# Bulk modulus, shear modulus and density for a set of crystals that contain oxygen

For this exercise we took 12 crystals that contain oxygen and calculated their bulk modulus, shear modulus and density with SevenNet-l3i5, using SevenNet. The results are in the table. The mean atomic mass depended only on the formula, so it was not part of the calculated results.

| crystal | structure | bulk modulus (GPa) | shear modulus (GPa) | density (g/cm³) | mean atomic mass (u) |
|---|---|---|---|---|---|
| Y2VGaO7 | Cm | 108.2 | 36.56 | 4.1 | 37.32 |
| Mg2ZnCuO4 | P4mm | 160.6 | 64.39 | 5.2 | 30.19 |
| VAlCd4O8 | P2/m | 132.2 | 41.06 | 6.5 | 46.83 |
| NaLi3B4O8 | P1 | 51.2 | 23.84 | 2.0 | 13.44 |
| Al4CdCuO8 | F-43m | 176.5 | 56.21 | 4.8 | 29.42 |
| LaAs3O9 | C222_1 | 50.0 | 19.52 | 4.0 | 39.05 |
| Li2TaNbGe2O10 | P2_1/m | 95.5 | 45.17 | 4.8 | 37.06 |
| TiO2 | C2/m | 173.6 | 56.62 | 3.6 | 26.62 |
| NaZr2BiO6 | C2/m | 40.6 | 28.56 | 5.0 | 51.04 |
| TaAlPb2O6 | Pmm2 | 170.3 | 94.79 | 9.5 | 71.83 |
| AgBiO2 | R-3m | 90.9 | 17.34 | 7.6 | 87.21 |
| Pb2Sb3AsO12 | P312 | 94.9 | 42.61 | 6.5 | 58.14 |

- As a rule, a higher bulk modulus went along with a higher shear modulus in this table. The rule was a tendency, and it had exceptions.
- Not all crystals followed this. Compared with NaZr2BiO6, AgBiO2 had a higher bulk modulus, 90.9 GPa against 40.6 GPa, and still a lower shear modulus, 17.34 GPa against 28.56 GPa.
- TiO2 and TaAlPb2O6 had nearly the same bulk modulus (173.6 GPa and 170.3 GPa), but their shear modulus differed clearly: 56.62 GPa against 94.79 GPa.
- The highest bulk modulus in the table belonged to Al4CdCuO8, with 176.5 GPa, and the lowest to NaZr2BiO6, with 40.6 GPa.